Here we list 7 crystals that contain magnesium together with their maximum atomic spin moments. The values are results of PBE calculations that we run in Quantum ESPRESSO. Unlike the other values, the mean atomic mass follows directly from the formula.

```
crystal     structure  mean atomic mass (u)  max. spin moment of an atom (μB)
MgCo2O3          P3m1                 31.69                               2.4
MgMnSe2         P-3m1                 59.30                               4.4
MgMnTe2           R3m                 83.61                               4.3
La2MgMoO6         R-3                 49.41                               1.0
MgCd2Co3O6         Cm                 43.49                               2.4
MgCuO2           Amm2                 29.96                               0.4
MgCuO2             Cm                 29.96                               0.6
```

Most crystals that have a larger maximum atomic spin moment also show a higher mean atomic mass. One departure is seen for MgCo2O3, whose maximum atomic spin moment of 2.4 μB is larger than the 1.0 μB of La2MgMoO6, while its mean atomic mass of 31.69 u is lower than the 49.41 u of La2MgMoO6. The maximum atomic spin moment ranges from 0.4 μB for MgCuO2 (Amm2) to 4.4 μB for MgMnSe2.